Using HSE06 in the unnamed plane-wave code, we calculated the distance to the site's neighbours, density of states near the Fermi level and change in volume per atom of 9 point defects in crystals that contain copper, and the results are collected in the table below.

```
crystal  crystal structure                      defect  mean distance to neighbours (Å)  DOS within 0.4 eV of the Fermi level (states/eV per atom)  change in volume (%)
MgCu2O3               Pmmn   N-doped, cell of 48 atoms                             1.98                                                      0.192                 0.298
Ti2Cu               I4/mmm                    11.1% Ni                             2.76                                                      0.384                -0.673
YMgCu                P-62m                    11.1% Lu                             3.18                                                      0.705                -0.434
Ca2CuO3               Immm   S-doped, cell of 30 atoms                             2.19                                                      0.103                 6.890
CaCu2O3               Pmmn                     8.33% H                             1.60                                                      0.178                 0.438
CuAu                P4/mmm  Zn-doped, cell of 32 atoms                             2.78                                                      0.242                 0.440
Cu3Pt           Cu3Au type  Au-doped, cell of 32 atoms                             2.65                                                      0.226                 0.531
Cu2GeS3               Imm2   N-doped, cell of 30 atoms                             1.89                                                      0.101                -2.479
Cu                     fcc  Ta-doped, cell of 27 atoms                             2.62                                                      0.351                 2.413
```

The density of states near the Fermi level and the distance to the site's neighbours move together for most of these crystals, a higher density of states near the Fermi level generally coming with a larger distance to the site's neighbours. The comparison of N-doped MgCu2O3 with S-doped Ca2CuO3 goes against the trend. With 0.192 states/eV per atom to 0.103 states/eV per atom, N-doped MgCu2O3 has the higher density of states near the Fermi level, but with 1.98 Å to 2.19 Å, its distance to the site's neighbours is the smaller of the two. No crystal in the table has a distance to the site's neighbours above that of YMgCu with 11.1% Lu, which comes to 3.18 Å, and none falls below that of CaCu2O3 with 8.33% H, at 1.60 Å. The 3 crystals that contain oxygen have a mean distance to the site's neighbours of 1.92 Å, against 2.65 Å for the rest.